Crystals of space group Pm: shear modulus, effective electron mass and volume per atom

This entry collects shear modulus, effective electron mass and volume per atom for 9 crystals of space group Pm. None of the values is measured: I calculated all of them in the unnamed code with PBE+D3(BJ).

```
crystal       shear modulus (GPa)  electron mass (mₑ)  volume per atom (Å³)
Cd2Bi2BrClO4                   18                0.59                19.700
ZnSnF6                         16                0.47                13.307
ScBiSb2Te6                     22                0.29                31.459
GaIn3SeS3                      17                0.14                25.777
GaIn3Se2S2                     16                0.12                26.482
GaIn3Se3S                      16                0.09                27.255
In4Se3S                        15                0.09                28.541
In4Te2SeS                      13                0.08                31.571
GaIn3Se4                       16                0.07                27.993
```

No crystal here exceeds the shear modulus of ScBiSb2Te6, which is 22 GPa, and none falls below that of In4Te2SeS, which is 13 GPa. I see a general tendency for the shear modulus to be higher in crystals whose effective electron mass is larger. The shear modulus of In4Se3S is lower than that of GaIn3Se4 (15 GPa against 16 GPa), even though In4Se3S has the larger effective electron mass (0.09 mₑ against 0.07 mₑ). I compared the 6 crystals that contain indium with the remainder. Their mean shear modulus is 16 GPa, that of the others 19 GPa.